**Computed effective hole mass and effective electron mass for crystals of space group Cm**

For 7 crystals of space group Cm, the effective hole mass and effective electron mass were calculated with r2SCAN+D3(BJ), using GPAW. The results are given in the following table. These calculations were performed on structures relaxed in advance with PBEsol. Unlike the other columns, the mean atomic mass was derived from the formula of each crystal rather than calculated. The calculations themselves did not show that all the crystals were attainable, and some were known only as theoretical structures.

| crystal | hole mass (mₑ) | electron mass (mₑ) | mean atomic mass (u) |
|---|---|---|---|
| Cs2Ge2Br3Cl3 | 0.1 | 0.151 | 76 |
| Ga6SbAs3P2 | 0.2 | 0.092 | 69 |
| GaAlAs2 | 0.2 | 0.119 | 62 |
| AlGa7As5P3 | 0.2 | 0.123 | 61 |
| Al3Ga3As4P2 | 0.2 | 0.190 | 54 |
| AlIn3O6 | 1.5 | 0.227 | 47 |
| AlGa3O6 | 3.4 | 0.294 | 33 |

- In most cases, a higher mean atomic mass was accompanied by a smaller effective electron mass.
- An exception to this tendency was Cs2Ge2Br3Cl3: its mean atomic mass was higher than that of GaAlAs2 (76 u against 62 u), yet its effective electron mass was larger (0.151 mₑ against 0.119 mₑ).
- Separating the 4 crystals that contain arsenic from the others gave a mean effective electron mass of 0.131 mₑ for the former and 0.224 mₑ for the latter.
- Of the crystals in the table, AlGa3O6 had the largest effective electron mass, at 0.294 mₑ, and Ga6SbAs3P2 the smallest, at 0.092 mₑ.